In this section we compare 6 crystals of space group R-3m that contain sulfur. With mBJ in VASP 6.6.1, we calculate their band gaps, which the table lists. For the geometry, we rely on a prior relaxation with PBEsol. The formula of each crystal fixes its mean atomic mass, so this column is not a result of the calculations.

\begin{tabular}{lrr}
\hline
crystal & band gap (eV) & mean atomic mass (u) \\
\hline
NaBiS2 & 2.322 & 74 \\
SrCd4S5 & 2.273 & 70 \\
KBiS2 & 2.273 & 78 \\
RbBiS2 & 2.145 & 90 \\
Pb4SeS3 & 0.978 & 125 \\
Pb4Se3S & 0.873 & 137 \\
\hline
\end{tabular}

Crystals with a larger band gap tend to have a lower mean atomic mass. NaBiS2 does not follow this trend. Its band gap is larger than that of SrCd4S5 (2.322 eV against 2.273 eV), but its mean atomic mass is higher (74 u against 70 u). We see a steady fall of the band gap along NaBiS2 2.322 eV, KBiS2 2.273 eV, RbBiS2 2.145 eV, where each step swaps one element for the next heavier member of its group.